Young's modulus, elastic constant C12 and Poisson's ratio of crystals that contain indium

This table records the calculated Young's modulus, elastic constant C12 and Poisson's ratio for 13 crystals that contain indium. All calculations were done with PET-OMat-S in UPET.

\begin{tabular}{lrrrr}
\hline
crystal & structure & Young's modulus (GPa) & C12 (GPa) & Poisson's ratio \\
\hline
Al6InN7 & R-3m & 405 & 158.10 & 0.23 \\
ScInCu & P6\_3/mmc & 98 & 75.68 & 0.29 \\
In2AsP & P3m1 & 70 & 37.58 & 0.27 \\
In4CuAu & P4/mmm & 59 & 35.02 & 0.31 \\
GaIn2As2P5 & R3m & 55 & 66.56 & 0.33 \\
InAgAuPd & P3m1 & 51 & 73.38 & 0.40 \\
CaIn2Si2 & P4mm & 49 & 30.60 & 0.30 \\
In4CoCu7 & P-3m1 & 48 & 89.92 & 0.42 \\
InAg2BSe4 & I-4 & 47 & 44.34 & 0.35 \\
GaIn3Sb4 & R3m & 47 & 26.86 & 0.30 \\
GaInSe3 & P6\_3/mmc & 42 & 58.45 & 0.37 \\
InPd2Sb & P4/mmm & 39 & 87.16 & 0.44 \\
LiInTe2 & R3m & 10 & 25.23 & 0.42 \\
\hline
\end{tabular}

Al6InN7 gave the highest Young's modulus of all the crystals listed (405 GPa), and LiInTe2 gave the lowest Young's modulus (10 GPa). Across the table, the Young's modulus was generally lower for crystals whose Poisson's ratio was higher. Against this tendency, InAgAuPd had a higher Poisson's ratio than GaIn3Sb4 (0.40 against 0.30) but a Young's modulus that was higher (51 GPa against 47 GPa).